The following table contains calculated values: the energy above the bulk, mean nearest-neighbour distance and layer spacing of 7 sheets that contain tin, obtained with CHGNet 0.3.0+D3(BJ) in the chgnet package.

```json
[
  {"crystal": "SnO2", "form": "2 layers", "energy above the bulk (J/m²)": 0.39, "mean nearest-neighbour distance (Å)": 2.12, "layer spacing (Å)": 4.590},
  {"crystal": "SnO", "form": "2 layers", "energy above the bulk (J/m²)": 0.35, "mean nearest-neighbour distance (Å)": 2.15, "layer spacing (Å)": 5.655},
  {"crystal": "Zr2PtSnS8", "form": "2 layers", "energy above the bulk (J/m²)": 0.47, "mean nearest-neighbour distance (Å)": 2.48, "layer spacing (Å)": 5.523},
  {"crystal": "ZrSnS4", "form": "2 layers", "energy above the bulk (J/m²)": 0.42, "mean nearest-neighbour distance (Å)": 2.56, "layer spacing (Å)": 5.690},
  {"crystal": "SnS2", "form": "3 layers", "energy above the bulk (J/m²)": 0.37, "mean nearest-neighbour distance (Å)": 2.58, "layer spacing (Å)": 5.768},
  {"crystal": "SnSeS", "form": "2 layers", "energy above the bulk (J/m²)": 0.41, "mean nearest-neighbour distance (Å)": 2.63, "layer spacing (Å)": 5.816},
  {"crystal": "SnSe2", "form": "4 layers", "energy above the bulk (J/m²)": 0.41, "mean nearest-neighbour distance (Å)": 2.73, "layer spacing (Å)": 5.930}
]
```

The layer spacing ranges from 4.590 Å for SnO2 to 5.930 Å for SnSe2. A tendency can be seen in the table: a larger layer spacing mostly comes with a larger mean nearest-neighbour distance. SnO and Zr2PtSnS8 form an exception: with layer spacing values of 5.655 Å and 5.523 Å, the mean nearest-neighbour distance of SnO (2.15 Å) is smaller than that of Zr2PtSnS8 (2.48 Å).